For 12 films with (010) faces that contain oxygen, the electron affinity, ionisation energy and band gap were calculated with LDA in CP2K 2026.2 and collected in the table below. The crystal structures had been relaxed beforehand with PBE.

| crystal | crystal structure | film | electron affinity (eV) | ionisation energy (eV) | band gap (eV) |
|---|---|---|---|---|---|
| AlIn2Cu3O6(010) | C2/m | 4.8 Å | 4.495 | 4.7 | 0.216 |
| TiSiO4(010) | Cmmm | 12.7 Å | 7.156 | 8.1 | 0.969 |
| MgCd3O4(010) | Cm | 7.1 Å | 5.189 | 6.2 | 1.009 |
| TiSnPb2O6(010) | Amm2 | 4.0 Å | 4.201 | 5.5 | 1.302 |
| MgSn2O3(010) | P2_1/m | 8.0 Å | 3.569 | 5.0 | 1.411 |
| Ge2N2O(010) | Cmc2_1 | 11.7 Å | 5.161 | 6.9 | 1.717 |
| MgZnO2(010) | Cm | 6.6 Å | 4.095 | 6.1 | 1.970 |
| ZrO2(010) | P2_1/c | 5.2 Å | 1.938 | 4.2 | 2.293 |
| ZrTiPb2O6(010) | Amm2 | 8.0 Å | 3.042 | 5.5 | 2.410 |
| La2MgTiO6(010) | P2_1/c | 11.3 Å | 3.142 | 6.0 | 2.891 |
| LaYO3(010) | P2_1/m | 3.8 Å | 1.817 | 5.0 | 3.133 |
| LaBO3(010) | P2_1/m | 7.7 Å | 2.814 | 6.4 | 3.623 |

No crystal in the table exceeded LaBO3(010) in band gap, which came to 3.623 eV, and none fell below AlIn2Cu3O6(010), at 0.216 eV. The crystals with the larger band gap generally had the smaller electron affinity. An exception was MgCd3O4(010): its band gap of 1.009 eV was larger than the 0.216 eV of AlIn2Cu3O6(010), yet its electron affinity, 5.189 eV, was larger than that of AlIn2Cu3O6(010), 4.495 eV. The 3 crystals that contain lanthanum had a mean band gap of 3.216 eV, the others a mean of 1.477 eV.